Table of density of states near the Fermi level and formation energy for crystals that contain oxygen

We calculate the density of states near the Fermi level and formation energy of 12 crystals that contain oxygen with LDA in Quantum ESPRESSO, and the table below gives the results. The mean atomic mass does not come from the calculations: it follows from the formula.

| crystal | structure | DOS within 0.2 eV of the Fermi level (states/eV per atom) | mean atomic mass (u) | formation energy (eV/atom) |
|---|---|---|---|---|
| Ba2TiNbO6 | P4/mmm | 0.21 | 51 | -3.41 |
| Sr2NbWO6 | P4/m | 0.24 | 55 | -3.02 |
| NbGeO4 | I-4m2 | 0.38 | 38 | -2.33 |
| Sr2TaSnO6 | P4/mmm | 0.39 | 57 | -2.85 |
| Ba2IrO4 | I4/mmm | 0.49 | 76 | -2.26 |
| AuRuC2O6 | R-3 | 0.52 | 42 | -1.05 |
| TiNbO4 | Cmmm | 0.57 | 34 | -3.18 |
| AlSiGeO6 | P2 | 0.75 | 25 | -2.39 |
| BaSrRu2O6 | Imm2 | 0.81 | 52 | -2.14 |
| SrCaRu2O6 | I-42m | 0.84 | 43 | -2.17 |
| SrPt2O6 | P-31m | 1.07 | 64 | -1.35 |
| SrPd2O6 | P-31m | 1.10 | 44 | -1.12 |

The density of states near the Fermi level is highest for SrPd2O6, at 1.10 states/eV per atom, and lowest for Ba2TiNbO6, at 0.21 states/eV per atom. The formation energy tends to rise with the density of states near the Fermi level: where the density of states near the Fermi level is higher, the formation energy is mostly higher too. The tendency does not hold for TiNbO4 and NbGeO4. Although TiNbO4 has the higher density of states near the Fermi level of the two, 0.57 states/eV per atom against 0.38 states/eV per atom, its formation energy of -3.18 eV/atom is lower than the -2.33 eV/atom of NbGeO4.